### Table of computed distance to the site's neighbours and change in volume per atom for point defects in crystals that contain arsenic

Listed below are 10 point defects in crystals that contain arsenic together with their distance to the site's neighbours and change in volume per atom. These quantities were computed with PBEsol, and the calculations were run in GPAW 26.7.0.

```
crystal       crystal structure                      defect  mean distance to neighbours (Å)  change in volume (%)
Al2Ga3In2As7                 Cm  Ni-doped, cell of 28 atoms                             2.28                  -1.7
In3As2P                    Imm2                    6.67% Ge                             2.48                  -0.5
AlGaIn2As4                  I-4  Sn-doped, cell of 32 atoms                             2.63                   2.4
LiAsSe2                    C2/m  Sn-doped, cell of 32 atoms                             2.70                   1.2
Ga8SbAs7                    R3m  In-doped, cell of 48 atoms                             2.60                   0.9
Li2AlAuAs2                  R3m                    12.5% Cd                             2.99                   3.2
AlIn2AsP2                 I-4m2  Ge-doped, cell of 30 atoms                             2.57                   0.1
Nb2AsP                     Imm2                      20% Si                             2.58                   0.6
CdGeAs2                   I-42d  Sn-doped, cell of 32 atoms                             2.69                   1.4
GaAs                zinc blende                      25% Si                             2.42                  -0.6
```

- The largest change in volume per atom in the table belongs to Li2AlAuAs2 with 12.5% Cd, with 3.2 %. The smallest change in volume per atom is that of Ni-doped Al2Ga3In2As7, with -1.7 %.
- As a rule, though with some deviations, the crystals whose change in volume per atom is larger are also those whose distance to the site's neighbours is larger.
- One deviation concerns Sn-doped AlGaIn2As4 and Sn-doped LiAsSe2. The change in volume per atom is larger for Sn-doped AlGaIn2As4, at 2.4 % against 1.2 %, but the distance to the site's neighbours of Sn-doped AlGaIn2As4, 2.63 Å, is smaller than that of Sn-doped LiAsSe2, 2.70 Å.